The following table covers 8 films that contain gold. The mean nearest-neighbour distance and surface energy given there were calculated in UPET with PET-MAD-S 1.6.

```
crystal            crystal structure    film  mean nearest-neighbour distance (Å)  surface energy (J/m²)
CdAu3(111)                Cu3Au type   9.7 Å                                2.942                   0.77
AgAu3(100)                    I4/mmm   4.1 Å                                2.843                   1.04
AuSn4(001)                      Ccce  13.1 Å                                2.791                   0.44
AuPd(11-20)                     R-3m   7.2 Å                                2.762                   1.44
CdAu(11-20)                  WC type   6.1 Å                                2.745                   0.60
AuPt(10-10)                     R-3m   5.7 Å                                2.717                   1.43
Li4CuAuSb2(11-20)                R3m  11.3 Å                                2.651                   0.54
Li2GaAu(110)                   F-43m   4.4 Å                                2.580                   0.75
```

The mean nearest-neighbour distance is largest for CdAu3(111) and smallest for Li2GaAu(110), at 2.942 Å and 2.580 Å. As far as this table shows, the mean nearest-neighbour distance gives no clear indication of the surface energy.